### Table of work function and density of states near the Fermi level for films that contain tungsten

The work function and density of states near the Fermi level of 9 films that contain tungsten were calculated with HSE06, using the unnamed code, and are collected in the table. The geometries used here come from relaxations with r2SCAN.

```
crystal       crystal structure    film  work function (eV)  DOS within 0.2 eV of the Fermi level (states/eV per atom)
Ta4W(100)                  I4/m  10.9 Å                4.07                                                       0.77
NbW8(100)                I4/mmm   9.5 Å                4.34                                                       0.47
Zr2WSi2(100)             P4/mbm   6.7 Å                3.88                                                       0.68
AlWO4(010)               P2_1/c   6.8 Å                4.62                                                       0.33
Ta2NbW5(100)             I4/mmm   4.5 Å                4.72                                                       0.90
Ir3W(10-10)            P6_3/mmc   9.5 Å                5.13                                                       0.43
Nb5W2(100)               I4/mmm   8.0 Å                3.71                                                       0.68
Nb2W(001)                I4/mmm  14.6 Å                3.90                                                       0.72
Ta8W(100)                I4/mmm  14.7 Å                3.77                                                       0.63
```

The extremes of work function are Ir3W(10-10) with 5.13 eV and Nb5W2(100) with 3.71 eV. No consistent trend connects the density of states near the Fermi level with the work function in the table.